To get a feel for how such data can be read, we start from a table of 10 films that contain aluminium. Their work function and density of states near the Fermi level were calculated with r2SCAN in VASP. For these calculations we started from crystal structures that had been relaxed with PBE.

| crystal | crystal structure | film | work function (eV) | DOS within 0.2 eV of the Fermi level (states/eV per atom) |
|---|---|---|---|---|
| AlAgRhRu(110) | F-43m | 6.6 Å | 4.77 | 1.13 |
| NbAlRu2(110) | Heusler | 6.6 Å | 4.55 | 0.73 |
| AlNiCu(010) | Imm2 | 5.0 Å | 4.43 | 0.45 |
| TaAl12(001) | Im-3 | 11.5 Å | 4.19 | 0.38 |
| Al2NiCu(110) | P4/mmm | 4.1 Å | 4.77 | 0.35 |
| CaAlSi(11-20) | P-6m2 | 12.6 Å | 4.26 | 0.34 |
| AlFe2N3(110) | – | 9 Å, Al at the surface | 4.62 | 0.31 |
| Al2Ag2Sn(001) | – | 10 Å, Sn at the surface | 4.28 | 0.30 |
| Al2CuAg(100) | Imm2 | 5.8 Å | 4.13 | 0.27 |
| Al3Pd2(0001) | P-3m1 | 10.4 Å | 4.10 | 0.20 |

There is a clear trend between the work function and the density of states near the Fermi level. On the whole, the crystals with a larger work function also show a higher density of states near the Fermi level. We should not expect the rule to hold for every pair. For AlFe2N3(110) and TaAl12(001), the work function values are 4.62 eV and 4.19 eV, so AlFe2N3(110) has the larger one, but the density of states near the Fermi level values are 0.31 states/eV per atom and 0.38 states/eV per atom, and the density of states near the Fermi level of AlFe2N3(110) is lower. Reading down the column, we find that the density of states near the Fermi level is highest for AlAgRhRu(110), at 1.13 states/eV per atom, and lowest for Al3Pd2(0001), at 0.20 states/eV per atom.